None of the numbers in this table were measured. They are the Young's modulus, minimum optical phonon frequency and minimum direct gap of 6 crystals that contain iodine, computed with LDA in the unnamed code. One column is different in kind: the mean atomic mass is simply worked out from the formula of each crystal.

```
crystal    structure  mean atomic mass (u)  Young's modulus (GPa)  min. optical phonon at Γ (cm⁻¹)  minimum direct gap (eV)
Sr4ICl7           Pm                    60                  44.93                            49.03                      4.0
ZrPI            P3m1                    83                  60.78                            98.87                      1.6
Pb4ICl7           Pm                   100                  35.72                            23.94                      3.0
Ba2I2O          Ibam                   109                  28.87                            52.03                      2.9
La2I3Br3        Amm2                   112                  36.50                            51.59                      1.7
Cs2TiI5Br       I4mm                   114                  21.34                            17.74                      0.6
```

No crystal here exceeds ZrPI in Young's modulus, which reaches 60.78 GPa, and none falls below Cs2TiI5Br, at 21.34 GPa. Crystals with a higher mean atomic mass tend to have a lower Young's modulus. One exception is ZrPI. Its mean atomic mass of 83 u is higher than the 60 u of Sr4ICl7, but its Young's modulus, at 60.78 GPa, is higher than that of Sr4ICl7, at 44.93 GPa.